Calculations with r2SCAN in the unnamed plane-wave code gave the formation energy, volume per atom and band gap of the 12 crystals that contain potassium shown below.

| crystal | formation energy (eV/atom) | volume per atom (Å³) | band gap (eV) |
|---|---|---|---|
| KTiTlF6 (P3m1) | -3.2622 | 15.4 | 4.0 |
| Rb2KF3 (C2/c) | -2.8852 | 21.2 | 6.5 |
| KAgSiO3 (C2/c) | -1.9450 | 14.0 | 2.1 |
| K2HfPbO4 (P-3m1) | -1.6625 | 18.7 | 0.0 |
| KNaMnCl6 (P312) | -1.6051 | 28.2 | 1.7 |
| K2Sn2O3 (R-3m) | -1.5885 | 21.3 | 1.4 |
| K3MoBr6 (Fm-3m) | -1.5616 | 36.0 | 2.4 |
| KMnCuCl6 (P312) | -1.2973 | 26.3 | 0.0 |
| KAlTe2 (I4/mcm) | -0.9640 | 32.7 | 2.2 |
| Cs3K2AgSb2 (R-3m) | -0.5561 | 41.8 | 1.5 |
| K4PdPt (R-3m) | 0.0304 | 37.2 | 1.0 |
| RbKBa6 (P-6m2) | 0.1253 | 70.9 | 0.0 |

A larger volume per atom generally goes with a higher formation energy. Compare KTiTlF6 and KAgSiO3. The volume per atom is larger for KTiTlF6 (15.4 Å³) than for KAgSiO3 (14.0 Å³), while the formation energy is lower for KTiTlF6 (-3.2622 eV/atom) than for KAgSiO3 (-1.9450 eV/atom). The largest volume per atom in the table belongs to RbKBa6 (70.9 Å³), the smallest to KAgSiO3 (14.0 Å³). Dividing the table by whether the crystals contain oxygen gives 3 crystals with a mean volume per atom of 18.0 Å³ and a remainder with a mean of 34.4 Å³.